Maximum zone-centre phonon frequency without LO shift, Poisson's ratio and density for a set of crystals of space group Cm

The following 14 crystals of space group Cm are listed with their maximum zone-centre phonon frequency without LO shift, Poisson's ratio and density, as calculated with MACE-MPA-0+D3(BJ) in the program MACE. Mean atomic masses are given for reference. They follow from the chemical formulas and are not results of the calculations.

```
crystal     max. phonon at Γ, no LO shift (cm⁻¹)  Poisson's ratio  density (g/cm³)  mean atomic mass (u)
Ga4TeSeS2                                 302.56             0.25            4.707                  68.7
Hf3Se2S4                                  319.79             0.23            6.785                  91.3
Zr2Se3S                                   293.54             0.22            5.215                  75.2
GdGa3O6                                   686.07             0.35            6.242                  46.2
YSc4In2N7                                 598.05             0.23            5.864                  42.6
Mo3Te2S4                                  419.42             0.25            6.354                  74.6
In6Se5S                                   271.47             0.27            5.202                  93.0
AlGa3In2N6                                704.53             0.27            6.098                  45.8
Cd4Te2SeS                                 249.81             0.37            5.483                 102.0
ZnSn5O6                                   528.21             0.34            5.784                  62.9
MgCd2HgTe4                                238.03             0.36            5.740                 120.0
Mo3Se2S4                                  451.62             0.25            5.711                  63.8
Ga6Se5S                                   307.72             0.26            4.836                  70.4
LuGa3O6                                   701.85             0.32            6.759                  48.0
```

On the whole, the crystals whose mean atomic mass is higher are those whose maximum zone-centre phonon frequency without LO shift is lower. Hf3Se2S4 and Ga4TeSeS2 go against this tendency. The mean atomic mass of Hf3Se2S4 is higher (91.3 u against 68.7 u), while its maximum zone-centre phonon frequency without LO shift is higher: 319.79 cm⁻¹ against 302.56 cm⁻¹.